### Data memo: bulk modulus, mean nearest-neighbour distance, Young's modulus and formation energy of crystals that contain lanthanum

The table lists the bulk modulus, mean nearest-neighbour distance, Young's modulus and formation energy of 7 crystals that contain lanthanum, calculated with MACE-MPA-0 in MACE.

| crystal | structure | bulk modulus (GPa) | mean nearest-neighbour distance (Å) | Young's modulus (GPa) | formation energy (eV/atom) |
|---|---|---|---|---|---|
| RbLaBi | I4/mmm | 19 | 3.557 | 28.77 | -0.5609 |
| La4Zn8AsP3C4 | I4mm | 86 | 2.314 | 86.45 | -0.2544 |
| LaAsO4 | I4_1/amd | 110 | 1.850 | 96.39 | -2.5596 |
| LaSc2BO6 | R32 | 116 | 1.806 | 106.16 | -3.1355 |
| La3ScO6 | Cm | 108 | 2.225 | 108.89 | -3.5773 |
| La6LuYO12 | R-3 | 110 | 2.311 | 116.05 | -3.6532 |
| LaYAl2O6 | Fm-3m | 197 | 2.041 | 314.60 | -3.3970 |

Crystals with a higher formation energy mostly have a lower Young's modulus. Compare La4Zn8AsP3C4 and RbLaBi. The formation energy is -0.2544 eV/atom for La4Zn8AsP3C4 and -0.5609 eV/atom for RbLaBi, and the Young's modulus is 86.45 GPa for La4Zn8AsP3C4 and 28.77 GPa for RbLaBi. The crystal with the higher formation energy thus has the higher Young's modulus, against the tendency. La4Zn8AsP3C4 has the highest formation energy in the table, -0.2544 eV/atom, and La6LuYO12 the lowest, -3.6532 eV/atom.